A table of volume per atom and formation energy for crystals that contain tin

All of the numbers in the following table come from calculations with r2SCAN, run in the unnamed code. They give the volume per atom and formation energy of 13 crystals that contain tin.

| crystal | volume per atom (Å³) | formation energy (eV/atom) |
|---|---|---|
| BeSnPb2Te4 (P2/m) | 30.3 | −0.2028 |
| Ni3Cu3Sn2 (Pm) | 13.2 | −0.0635 |
| Cr6GeSn (P-3m1) | 13.0 | 0.3948 |
| SiGe4SnPb2 (I-4) | 28.0 | 0.1479 |
| Si10SnC (Cm) | 19.3 | 0.2053 |
| SiSn2C (P2_1/m) | 21.3 | 0.4687 |
| AuPd2Sn (Heusler) | 16.8 | −0.3712 |
| V6GeSn (Pm-3) | 14.2 | −0.2252 |
| ZnSnO2 (R3m) | 14.9 | −1.2185 |
| SnC7 (P-43m) | 8.1 | 1.3522 |
| LiSn2BiO6 (P4/mmm) | 13.0 | −1.5352 |
| SiGe7Sn2 (Cm) | 24.8 | 0.0468 |
| AgSnBO4 (I-4) | 13.3 | −1.5818 |

Of all the crystals listed, SnC7 has the highest formation energy (1.3522 eV/atom) and AgSnBO4 the lowest (−1.5818 eV/atom). It is worth checking whether the volume per atom and the formation energy are related, but in this table there is no clear connection between them. Looking only at the volume per atom, we could hardly tell Ni3Cu3Sn2 (13.2 Å³) from AgSnBO4 (13.3 Å³). Their formation energy, on the other hand, is clearly different, with −0.0635 eV/atom and −1.5818 eV/atom. If we separate the crystals that contain oxygen from the others, we find a mean formation energy of −1.4452 eV/atom for these 3 and 0.1753 eV/atom for the remaining ones.